We calculate the net spin moments per atom of 11 crystals that contain iron with LDA in GPAW and collect the values in the table below. All structures were relaxed with rVV10 before these calculations. We obtain the mean atomic mass from the formula, not from the calculations.

```
crystal	mean atomic mass (u)	net moment per atom (μB)
FeSe (Cmme)	67	0.0
Fe2As2Br3N3 (P1)	54	0.0
Fe2P2Br3N3 (Cm)	46	0.0
VFeP2S6 (C2)	36	0.1
TaFeTe2Se2 (P-6m2)	108	0.3
Cd2FeBr5Cl (P3m1)	80	0.4
CdFeBr4 (C2/m)	81	0.7
Fe2P2Se3S3 (Cm)	51	0.8
FeCl2 (CdI2 type)	42	1.3
FeBrCl (P3m1)	57	1.3
FeBr2 (CdI2 type)	72	1.3
```

The net spin moment per atom and the mean atomic mass show no clear relation in this table. We split the table: the 3 crystals that contain chlorine average 1.0 μB in net spin moment per atom, the others 0.4 μB.